## Calculated elastic constant C44, maximum zone-centre phonon frequency without LO shift and minimum optical phonon frequency for crystals that contain copper

For 11 crystals that contain copper the calculated elastic constant C44, maximum zone-centre phonon frequency without LO shift and minimum optical phonon frequency are given below. The calculations used MACE-MPA-0 and were run in MACE 0.3.16.

| crystal | structure | C44 (GPa) | max. phonon at Γ, no LO shift (cm⁻¹) | min. optical phonon at Γ (cm⁻¹) |
|---|---|---|---|---|
| GaCuO2 | P3m1 | 8.7 | 556.2 | 57.69 |
| Cu4Te2SeS | P3m1 | 12.6 | 297.4 | 31.98 |
| Al2Cu3Ru3 | R-3m | 22.8 | 291.4 | 51.24 |
| Cr4AlCuTe8 | F-43m | 24.2 | 263.3 | 62.36 |
| In3Cu2Au4Pd3 | P3m1 | 24.5 | 278.8 | 29.33 |
| AlCuAg2 | P3m1 | 33.5 | 270.4 | 54.72 |
| In2CuO4 | spinel | 50.6 | 476.4 | 70.57 |
| ZnIn4CuO8 | F-43m | 61.3 | 550.5 | 72.50 |
| CoCuRu | P3m1 | 76.5 | 226.0 | 105.48 |
| Al2CoCu3 | P4mm | 101.6 | 286.2 | 116.62 |
| AlCu2Ru | Heusler | 108.8 | 268.2 | 169.08 |

In most pairs of crystals, the one with the higher elastic constant C44 also has the higher minimum optical phonon frequency. For In3Cu2Au4Pd3 and GaCuO2 the order is different: In3Cu2Au4Pd3 has the higher elastic constant C44 (24.5 GPa versus 8.7 GPa), while its minimum optical phonon frequency (29.33 cm⁻¹) is lower than that of GaCuO2 (57.69 cm⁻¹). The highest elastic constant C44 in the table belongs to AlCu2Ru (108.8 GPa), the lowest to GaCuO2 (8.7 GPa).